The table below lists the distance to the site's neighbours and substitution energy of 7 germanium-doped crystals that contain nitrogen, all calculated at the PET-OMat-S level with UPET.

| crystal | crystal structure | defect | mean distance to neighbours (Å) | substitution energy (eV) |
|---|---|---|---|---|
| AlN | wurtzite | Ge-doped, cell of 48 atoms | 2.2871 | 7.98 |
| GaAlN2 | P-4m2 | Ge-doped, cell of 32 atoms | 2.2901 | 6.32 |
| AlBN2 | – | Ge-doped, sheet, cell of 32 atoms | 1.7917 | 2.50 |
| Si3N4 | Fd-3m | Ge-doped, cell of 28 atoms | 1.8664 | 2.06 |
| Al5BN6 | R3 | Ge-doped, cell of 48 atoms | 1.8839 | 1.13 |
| AlGa4B3N8 | Pmm2 | Ge-doped, cell of 32 atoms | 1.8552 | 1.04 |
| Sc3InN | Pm-3m | Ge-doped, cell of 35 atoms | 3.1159 | −0.22 |

The substitution energy does not appear to follow the distance to the site's neighbours in any consistent way here. Only neutral defects are considered here, and their energies assume that atoms are exchanged with the pure elements.